### A table of calculated mean nearest-neighbour distance and formation energy for crystals that contain chromium

We calculated the mean nearest-neighbour distance and formation energy of 14 crystals that contain chromium with r2SCAN, using VASP, and collected the results in the table below.

| crystal | mean nearest-neighbour distance (Å) | formation energy (eV/atom) |
|---|---|---|
| Cr2AlSi (P6_3/mmc) | 2.532 | 0.174 |
| MnCr3Co4Ge4 (C2/m) | 2.444 | -0.099 |
| MnCr3AlGa (P4mm) | 2.422 | 0.069 |
| CrMoP2 (P-6m2) | 2.371 | -0.505 |
| TiCrAlC (P-3m1) | 2.185 | -0.430 |
| Ta2CrC3 (P-3m1) | 2.176 | -0.473 |
| Hf3Ti3Cr2N8 (Immm) | 2.120 | -1.677 |
| CrMoN2 (P6_3/mmc) | 2.064 | -0.451 |
| ZrCrN2 (P-6) | 2.013 | -0.961 |
| Cr2CoO4 (spinel) | 1.974 | -2.144 |
| VCrO4 (Cmmm) | 1.892 | -2.448 |
| CrTeO6 (P4/mbm) | 1.838 | -1.016 |
| CrFeCo2N4 (Cm) | 1.801 | -0.112 |
| CrHO2 (Pnma) | 1.387 | -1.935 |

The formation energy tended to rise with the mean nearest-neighbour distance. Against this tendency, the mean nearest-neighbour distance of Hf3Ti3Cr2N8 (2.120 Å) exceeded that of CrFeCo2N4 (1.801 Å), while the formation energy of Hf3Ti3Cr2N8, at -1.677 eV/atom, was lower than that of CrFeCo2N4, at -0.112 eV/atom. Grouping the crystals showed a mean formation energy of -1.886 eV/atom for the 4 that contain oxygen, against -0.447 eV/atom for all others. The crystals ZrCrN2 and Cr2CoO4 had nearly the same mean nearest-neighbour distance (2.013 Å and 1.974 Å) but clearly different values of formation energy (-0.961 eV/atom and -2.144 eV/atom). Whether every crystal considered here can be synthesised was not addressed by these calculations, and some of them are known only in theory.